### Table of electron affinity, ionisation energy and minimum direct gap: films that contain sulfur

For 15 films that contain sulfur, the following table gives the electron affinity, ionisation energy and minimum direct gap. All values were calculated with WC, using SIESTA. The geometries were not relaxed with the method used here but beforehand with PBE.

```
crystal            crystal structure                    film  electron affinity (eV)  ionisation energy (eV)  minimum direct gap (eV)
CaBe2CS(11-20)                  P3m1                   5.1 Å                     1.9                    3.08                      1.3
BaPbSeS(11-20)                   R3m                   4.5 Å                     1.6                    4.11                      2.5
Sn2Pb3SeS4(11-20)                R3m                   8.5 Å                     3.3                    4.41                      1.1
Ge2SnTe2S(010)                    Cm                   8.4 Å                     3.9                    4.74                      1.0
Pb3SeS2(100)                    Imm2                   4.3 Å                     3.2                    4.88                      1.8
HfReTe2S2(110)                  Imm2                   5.3 Å                     4.6                    5.04                      0.5
InCuSeS(11-20)                  P3m1                   4.0 Å                     4.0                    5.19                      1.1
MgCd4TeS4(100)                 I-4m2                   8.6 Å                     3.9                    5.21                      1.3
PdSeS(100)                    Pca2_1                   8.8 Å                     4.6                    5.21                      0.7
Na4SnS4(001)                 P-42_1c                   7.0 Å                     3.6                    5.73                      2.1
HfSnS4(110)                   I4_1/a                   4.4 Å                     4.6                    5.81                      1.2
Ba2ScTaS6(11-20)                 R-3                  14.1 Å                     5.0                    5.82                      0.9
Mg3HgSeS3(11-20)                P3m1                   4.1 Å                     3.2                    5.93                      2.7
CdZnS2(11-20)                    R3m                   8.0 Å                     4.0                    6.12                      2.1
Y2Si2SO6(110)                      –  11 Å, S at the surface                     2.3                    6.49                      4.4
```

Looking down the column for minimum direct gap, we find the largest value for Y2Si2SO6(110) (4.4 eV) and the smallest for HfReTe2S2(110) (0.5 eV). On the whole, the electron affinity is smaller where the minimum direct gap is larger, though the tendency is not without exceptions. Compare CdZnS2(11-20) with Sn2Pb3SeS4(11-20). The minimum direct gap of CdZnS2(11-20) is 2.1 eV, that of Sn2Pb3SeS4(11-20) 1.1 eV, and yet the electron affinity of CdZnS2(11-20) (4.0 eV) is larger than that of Sn2Pb3SeS4(11-20) (3.3 eV). The mean minimum direct gap is 0.9 eV for the 3 crystals that contain tellurium and 1.8 eV for the rest of the table.